Point defects in crystals that contain niobium: density of states near the Fermi level, change in volume per atom and substitution energy

The table holds calculated density of states near the Fermi level, change in volume per atom and substitution energy of 7 point defects in crystals that contain niobium. Method: r2SCAN+D3(BJ)-ATM. Program: unnamed code.

\begin{tabular}{lrrrrr}
\hline
crystal & crystal structure & defect & DOS within 0.4 eV of the Fermi level (states/eV per atom) & change in volume (\%) & substitution energy (eV) \\
\hline
NbS2 & CdI2 type & N-doped, cell of 27 atoms & 0.4 & -0.12 & 0.828 \\
NbB2 & P6/mmm & Ti-doped, cell of 24 atoms & 0.3 & -0.94 & -1.203 \\
Nb3S4 & P6\_3/m & P-doped, cell of 28 atoms & 0.4 & 0.08 & 0.745 \\
NbSiC2 & P6\_3mc & N-doped, cell of 32 atoms & 0.4 & -0.58 & -1.931 \\
NbWSi2C4 & P3m1 & N-doped, cell of 32 atoms & 0.3 & -0.61 & -1.647 \\
NbO & Pm-3m & C-doped, cell of 24 atoms & 0.3 & 0.72 & 4.261 \\
Nb2CN & P-6m2 & B-doped, cell of 48 atoms & 0.5 & 0.48 & 1.470 \\
\hline
\end{tabular}

A higher substitution energy mostly goes with a larger change in volume per atom. Compare Ti-doped NbB2 and N-doped NbSiC2. For Ti-doped NbB2, the substitution energy is -1.203 eV, for N-doped NbSiC2 it is -1.931 eV. So the substitution energy of Ti-doped NbB2 is higher. But the change in volume per atom of Ti-doped NbB2, -0.94 %, is smaller than that of N-doped NbSiC2, -0.58 %. The change in volume per atom is largest for C-doped NbO (0.72 %) and smallest for Ti-doped NbB2 (-0.94 %).